**Calculated volume per atom and minimum direct gap for crystals that contain carbon**

Listed here are 9 crystals that contain carbon together with their volume per atom and minimum direct gap. The values were computed with LDA in ABINIT 10.8.3.

| crystal | structure | volume per atom (Å³) | minimum direct gap (eV) |
|---|---|---|---|
| SiC | R-3m | 10.685 | 1.77 |
| SiC | P6_3mc | 10.116 | 3.33 |
| GeCO4 | F-43m | 14.618 | 3.84 |
| SnC | wurtzite | 15.591 | 1.18 |
| SiC | Imm2 | 11.014 | 1.55 |
| SiC | zinc blende | 10.118 | 4.55 |
| SiC | wurtzite | 10.123 | 3.94 |
| Al2CO | P-6m2 | 10.176 | 1.94 |
| SnC | zinc blende | 15.629 | 1.00 |

As a tendency, the crystals whose volume per atom is larger show a smaller minimum direct gap. Compared with SiC (R-3m), GeCO4 has a larger volume per atom, 14.618 Å³ against 10.685 Å³. Its minimum direct gap, however, is larger: 3.84 eV against 1.77 eV. The volume per atom of SiC (wurtzite) is 10.123 Å³ and that of Al2CO is 10.176 Å³, almost equal. Their minimum direct gap, however, differs clearly: 3.94 eV against 1.94 eV.